# Substitution energy, change in volume per atom and distance to the site's neighbours: results for point defects in crystals that contain zinc

Calculations with PBEsol in VASP gave substitution energy, change in volume per atom and distance to the site's neighbours for 12 point defects in crystals that contain zinc, as tabulated below.

```
crystal     crystal structure                                                                defect  substitution energy (eV)  change in volume (%)  mean distance to neighbours (Å)
MgZnCdS3                 P3m1                                            Te-doped, cell of 24 atoms                     1.261                   3.7                           2.7700
Zn3SeS2                  Imm2                                            Al-doped, cell of 30 atoms                     1.116                   1.8                           2.3546
ZnS                    P6_3mc                                            Sb-doped, cell of 48 atoms                     3.199                   1.8                           2.5402
ZnCdSe2                P6_3mc  Br-doped, −1.5% biaxial strain in the (0001) plane, cell of 32 atoms                     0.970                   1.4                           2.7271
Mg3ZnO4                 Pm-3m                                            Al-doped, cell of 64 atoms                    -1.836                   0.5                           1.9509
LaZnPt2              P6_3/mmc                                            Al-doped, cell of 24 atoms                    -0.708                   0.2                           2.5771
ZnCo2S4                spinel                                            Al-doped, cell of 28 atoms                    -0.390                   0.0                           2.2819
MgZnO2                   R-3m   N-doped, +2.4% biaxial strain in the (0001) plane, cell of 28 atoms                     5.009                  -0.2                           2.1351
Ba2ZnTeO6               Fm-3m                                             K-doped, cell of 30 atoms                     4.492                  -0.3                           2.9025
Zn2Ni2SbAs               P4mm                                            Ga-doped, cell of 24 atoms                    -0.335                  -0.4                           2.6585
ZnSiBiAs                  R3m                                             P-doped, cell of 28 atoms                    -0.193                  -0.8                           2.3158
Zn6TeSe3S2               P3m1                                             P-doped, cell of 36 atoms                     1.578                  -0.9                           2.2877
```

Change in volume per atom does not follow distance to the site's neighbours in any clear way across this table. The largest change in volume per atom in the table belongs to Te-doped MgZnCdS3 at 3.7 %, the smallest to P-doped Zn6TeSe3S2 at -0.9 %. Only neutral defects are considered. The atoms involved are exchanged with the pure elements.